## Results for point defects in crystals that contain sulfur: maximum gap near the Fermi level and maximum atomic spin moment

For 6 point defects in crystals that contain sulfur, the maximum gap near the Fermi level and maximum atomic spin moment were calculated with PBE+D3(BJ) using GPAW and are given below.

| crystal | crystal structure | defect | max. gap near the Fermi level (eV) | max. spin moment of an atom (μB) |
|---|---|---|---|---|
| TiSnS4 | P-3m1 | S vacancy (next to 3 Ti), cell of 23 atoms | 0.43 | 0.4 |
| NbS2Cl2 | C2/m | Nb interstitial, cell of 31 atoms | 0.47 | 0.6 |
| WMoSeS3 | P3m1 | Sb-doped, cell of 24 atoms | 0.61 | 0.2 |
| GaS | P6_3/mmc | Ga vacancy, cell of 31 atoms | 0.85 | 0.1 |
| SiS2 | Ibam | Sb-doped, cell of 36 atoms | 1.09 | 0.3 |
| BiSCl | Pnma | Cl interstitial, cell of 25 atoms | 1.54 | 0.1 |

Crystals with a larger maximum atomic spin moment tend to have a smaller maximum gap near the Fermi level. The trend does not hold for the Nb interstitial in NbS2Cl2 and the S vacancy in TiSnS4. Although the maximum atomic spin moment of the Nb interstitial in NbS2Cl2 is larger (0.6 μB versus 0.4 μB), its maximum gap near the Fermi level, 0.47 eV, is larger than that of the S vacancy in TiSnS4, 0.43 eV. At the extremes of maximum gap near the Fermi level lie the Cl interstitial in BiSCl, with 1.54 eV, and the S vacancy in TiSnS4, with 0.43 eV.